Below are the substitution energy and distance to the site's neighbours of 15 silver-doped crystals. We calculated them with SevenNet-0, using SevenNet.

```
crystal,crystal structure,defect,substitution energy (eV),mean distance to neighbours (Å)
HfSiO4,F-43m,"Ag-doped, cell of 24 atoms",11.67,1.9888
ZnSiN2,Pna2_1,"Ag-doped, cell of 32 atoms",2.90,2.2139
MgPt5P,P4/mmm,"Ag-doped, cell of 28 atoms",2.69,2.8618
Hf2NiPtGe2,P-4m2,"Ag-doped, cell of 24 atoms",2.10,2.6974
Zr3Ti2Si3,P6_3/mcm,"Ag-doped, cell of 32 atoms",1.74,2.8220
LuNi2B2C,I4/mmm,"Ag-doped, cell of 30 atoms",1.70,2.2706
MgZnSe2,R3m,"Ag-doped, cell of 28 atoms",1.43,2.6726
PdPtSi,half-Heusler,"Ag-doped, cell of 24 atoms",1.38,2.5534
Sr2AlGa3Au4,C222,"Ag-doped, cell of 30 atoms",0.90,2.6977
FeSb3,Im-3,"Ag-doped, cell of 32 atoms",0.74,2.7986
PdTe,NiAs type,"Ag-doped, cell of 32 atoms",0.73,2.9762
PbSb2Te4,–,"Ag-doped, sheet, cell of 28 atoms",0.70,3.0745
Cu3Ge,P6_3/mmc,"Ag-doped, cell of 24 atoms",0.38,2.7177
TiNbInC,P-6m2,"Ag-doped, cell of 32 atoms",0.32,3.1105
LiMg7,P-6m2,"Ag-doped, cell of 24 atoms",-0.38,3.0804
```

Of all the crystals here, Ag-doped HfSiO4 has the highest substitution energy: 11.67 eV. At the other end sits Ag-doped LiMg7, with -0.38 eV. Crystals with a higher substitution energy tend to have a smaller distance to the site's neighbours. The rule is not strict. Ag-doped MgPt5P is an exception. Its substitution energy is higher than that of Ag-doped PdPtSi (2.69 eV against 1.38 eV). Yet its distance to the site's neighbours is larger: 2.8618 Å against 2.5534 Å.

Each defect carries no charge. The energies assume atoms are exchanged with the pure elements.